Using FLEUR with PBE, we calculated the minimum direct gaps of 8 crystals of space group P-3m1. Here are the numbers. We list the mean atomic mass for reference. It is taken from the formula rather than computed.

| crystal | minimum direct gap (eV) | mean atomic mass (u) |
|---|---|---|
| LaYAl2O6 | 3.648 | 37.8 |
| CsAg3O2 | 1.471 | 81.4 |
| SiGe | 0.228 | 50.4 |
| LaLuAl2O6 | 3.615 | 46.4 |
| Pb3SeS2 | 0.471 | 127.4 |
| BaMg2P2 | 1.803 | 49.6 |
| Rb2SnF6 | 5.237 | 44.8 |
| Na3I2Br | 3.368 | 67.1 |

The largest minimum direct gap in the table belongs to Rb2SnF6 (5.237 eV), and the smallest to SiGe (0.228 eV). The minimum direct gap and the mean atomic mass mostly move in opposite directions here. A crystal with a larger minimum direct gap usually has a lower mean atomic mass. The trend does not hold for CsAg3O2 and SiGe. The minimum direct gap is 1.471 eV for CsAg3O2 and 0.228 eV for SiGe, while the mean atomic mass is 81.4 u for CsAg3O2, which is higher than the 50.4 u of SiGe.